## Films with (010) faces that contain tungsten: surface energy, density of states near the Fermi level, work function and mean nearest-neighbour distance

For 8 films with (010) faces that contain tungsten, the surface energy, density of states near the Fermi level, work function and mean nearest-neighbour distance were calculated with PBEsol using Quantum ESPRESSO 7.5. The results are given below.

| crystal | crystal structure | film | surface energy (J/m²) | DOS within 0.2 eV of the Fermi level (states/eV per atom) | work function (eV) | mean nearest-neighbour distance (Å) |
|---|---|---|---|---|---|---|
| W3Mo2(010) | Fmmm | 8.9 Å | 3.373 | 0.84 | 4.9 | 2.6600 |
| TiW4(010) | Fmmm | 4.5 Å | 3.270 | 1.54 | 4.7 | 2.5929 |
| TaW(010) | Cmm2 | 4.6 Å | 3.061 | 1.26 | 4.7 | 2.6520 |
| Co2W2BP(010) | Pmn2_1 | 11.7 Å | 3.038 | 0.83 | 5.0 | 2.2116 |
| W3MoSi8(010) | Immm | 7.8 Å | 2.709 | 0.54 | 4.5 | 2.5362 |
| TiWAsP(010) | Imm2 | 8.3 Å | 2.402 | 0.56 | 4.6 | 2.4369 |
| Hf2W2N5(010) | C2/m | 4.3 Å | 1.440 | 0.37 | 3.0 | 2.0468 |
| RuWO5(010) | Amm2 | 5.9 Å | 1.073 | 0.47 | 5.0 | 1.8694 |

The highest surface energy in the table belongs to W3Mo2(010), at 3.373 J/m². The lowest surface energy belongs to RuWO5(010), at 1.073 J/m². In most cases, a higher surface energy goes with a larger mean nearest-neighbour distance. The tendency does not hold for TiW4(010) and TaW(010). Although TiW4(010) has the higher surface energy, 3.270 J/m² compared with 3.061 J/m², its mean nearest-neighbour distance of 2.5929 Å is smaller than the 2.6520 Å of TaW(010).